**Calculated formation energy, degree of spin polarisation near the Fermi level and maximum atomic spin moment for crystals that contain platinum**

The formation energy, degree of spin polarisation near the Fermi level and maximum atomic spin moment shown for these 13 crystals that contain platinum come from PBEsol calculations run in GPAW.

```
crystal         structure  formation energy (eV/atom)  degree of spin polarisation (%)  max. spin moment of an atom (μB)
NiPt2            fluorite                        0.28                             34.8                               0.9
Co2NiPt              C2/m                       -0.02                             66.7                               1.8
FeCo2Pt              Pmmm                       -0.02                             50.1                               2.6
Fe4Co3Pt           P4/mmm                       -0.05                             54.1                               2.8
Co2NiPt3             Cmmm                       -0.08                             55.6                               1.9
Fe2Ni2Pd3Pt          Amm2                       -0.08                             59.5                               3.1
TiCuPt       half-Heusler                       -0.09                             15.1                               0.5
Mn2Pt2SnSb            R3m                       -0.27                             25.4                               3.6
Fe2CoPtB4              Pm                       -0.29                             50.1                               1.1
Co2PtSi3           P4/mmm                       -0.40                             43.0                               0.4
MnAl2Pt4Ru           R-3m                       -0.42                             15.1                               3.5
VPtSi            P6_3/mmc                       -0.59                             10.0                               0.4
Al3CoNiPt            Amm2                       -0.71                             14.8                               0.6
```

- In most cases, a crystal with a higher degree of spin polarisation near the Fermi level also has a higher formation energy.
- Compared with NiPt2, Co2NiPt3 has the higher degree of spin polarisation near the Fermi level (55.6 % against 34.8 %) and still the lower formation energy (-0.08 eV/atom against 0.28 eV/atom).
- A further exception: Fe2Ni2Pd3Pt has a higher degree of spin polarisation near the Fermi level than FeCo2Pt (59.5 % against 50.1 %), while the formation energy of Fe2Ni2Pd3Pt (-0.08 eV/atom) is lower than that of FeCo2Pt (-0.02 eV/atom).
- The formation energy ranges from -0.71 eV/atom for Al3CoNiPt to 0.28 eV/atom for NiPt2.